The following table presents calculated values of the distance to the site's neighbours, maximum gap near the Fermi level and change in volume per atom for 15 point defects in crystals that contain zinc. The calculations were performed in SIESTA 5.4.2 with LDA.

| crystal | crystal structure | defect | mean distance to neighbours (Å) | max. gap near the Fermi level (eV) | change in volume (%) |
|---|---|---|---|---|---|
| Zn3Cd2Te5 | I-4m2 | 20% I | 2.93 | 0.489 | 5.7 |
| CdZnS2 | P3m1 | 25% I | 2.88 | 0.855 | 15.2 |
| Zn3TeSeS | P3m1 | I-doped, cell of 24 atoms | 2.78 | 0.371 | 4.2 |
| Na2MgZnAs2 | P-4m2 | Al-doped, −2% biaxial strain in the (001) plane, cell of 24 atoms | 2.77 | 0.642 | 0.9 |
| Zn3CdSe2S2 | P3m1 | 16.7% In | 2.71 | 0.258 | 4.9 |
| MgZnSe2 | P3m1 | 5.56% Sb | 2.68 | 0.789 | 1.4 |
| ZnCd3Se4 | P-43m | In-doped, cell of 32 atoms | 2.65 | 0.526 | 2.6 |
| MgZn2CdS4 | Amm2 | In-doped, cell of 32 atoms | 2.61 | 1.604 | 1.8 |
| Mg3ZnCd2Se6 | Cm | 8.33% P | 2.47 | 1.429 | -0.7 |
| Zn4SeS3 | Pm | 16.7% Cl | 2.46 | 1.833 | 3.3 |
| ZnTe | wurtzite | Ge-doped, cell of 36 atoms | 2.41 | 1.110 | -1.4 |
| ZnS | P6_3mc | 6.25% Al, +0.5% biaxial strain in the (0001) plane | 2.29 | 2.345 | 0.3 |
| ZnIn4CdO8 | F-43m | 6.25% N | 2.15 | 0.441 | 0.4 |
| Mg3Zn4O7 | Cm | 7.14% N | 1.97 | 1.343 | 0.5 |
| ZnO | wurtzite | 5.56% N | 1.91 | 0.852 | 0.0 |

- A tendency can be observed for the distance to the site's neighbours to be larger in crystals whose change in volume per atom is larger, though not without exceptions.
- Zn4SeS3 with 16.7% Cl departs from this tendency: its change in volume per atom is larger than that of Al-doped Na2MgZnAs2 (3.3 % against 0.9 %), yet its distance to the site's neighbours is smaller (2.46 Å against 2.77 Å).
- The mean change in volume per atom is 5.0 % for the 6 crystals that contain sulfur and 1.0 % for those that do not.
- Of the crystals in the table, CdZnS2 with 25% I has the largest change in volume per atom (15.2 %) and Ge-doped ZnTe the smallest (-1.4 %).